**Overview of band gap, density and volume per atom in crystals that contain thallium**

Each row below is one of 11 crystals that contain thallium, with its band gap, density and volume per atom as calculated by GPAW using PW91.

| crystal | structure | band gap (eV) | density (g/cm³) | volume per atom (Å³) |
|---|---|---|---|---|
| TlBiS2 | R-3m | 0.41 | 7.174 | 27.63 |
| TlI | CsCl type | 1.74 | 7.106 | 38.71 |
| SrTl | CsCl type | 0.00 | 7.024 | 34.52 |
| LiTlGe | P6_3mc | 0.00 | 6.875 | 22.86 |
| AlTlO2 | Fd-3m | 2.16 | 6.590 | 16.59 |
| TlF3 | R-3c | 1.85 | 6.342 | 17.11 |
| InTlF6 | R-3 | 2.76 | 5.460 | 16.47 |
| AlTlH4 | I4/mcm | 0.00 | 5.431 | 11.99 |
| HfTl2As2S6 | P-3 | 1.59 | 5.288 | 26.53 |
| Tl2SnAs2S6 | P-3 | 0.97 | 4.902 | 26.78 |
| TiTl2As2S6 | P-3 | 0.83 | 4.777 | 25.24 |

The band gap does not follow the volume per atom in any obvious pattern within this set.